Table of density of states near the Fermi level, density and volume per atom for crystals that contain nickel

Here I collect 9 crystals that contain nickel and give their density of states near the Fermi level, density and volume per atom, each calculated with GAM using VASP.

```
crystal            DOS within 0.2 eV of the Fermi level (states/eV per atom)  density (g/cm³)  volume per atom (Å³)
Zr6NiSn2 (P-62m)                                                        0.83             7.19                21.632
Sr2NiCuP2 (P-6m2)                                                       0.41             4.81                20.668
Zr6NiGe2 (P-62m)                                                        0.90             7.00                19.803
Ni3Sn4 (C2/m)                                                           0.43             8.43                18.323
Al2NiAg (Heusler)                                                       0.24             6.39                14.331
TiAl3Ni2 (P4/mmm)                                                       0.59             5.13                13.289
InNi6Sn (P-6m2)                                                         1.08             9.26                13.122
Al2NiRh (Heusler)                                                       0.63             6.92                12.929
NiSi2 (fluorite)                                                        0.29             5.05                12.588
```

Of all the crystals here, InNi6Sn has the highest density of states near the Fermi level (1.08 states/eV per atom), while Al2NiAg has the lowest (0.24 states/eV per atom). On the whole, the density is higher where the density of states near the Fermi level is higher, though not in every case. Compare Sr2NiCuP2 with Al2NiAg. Although Sr2NiCuP2 has the higher density of states near the Fermi level, 0.41 states/eV per atom against 0.24 states/eV per atom, its density of 4.81 g/cm³ is lower than that of Al2NiAg, 6.39 g/cm³. Averaged over the 3 crystals that contain tin, the density of states near the Fermi level is 0.78 states/eV per atom, compared with 0.51 states/eV per atom for the remaining crystals.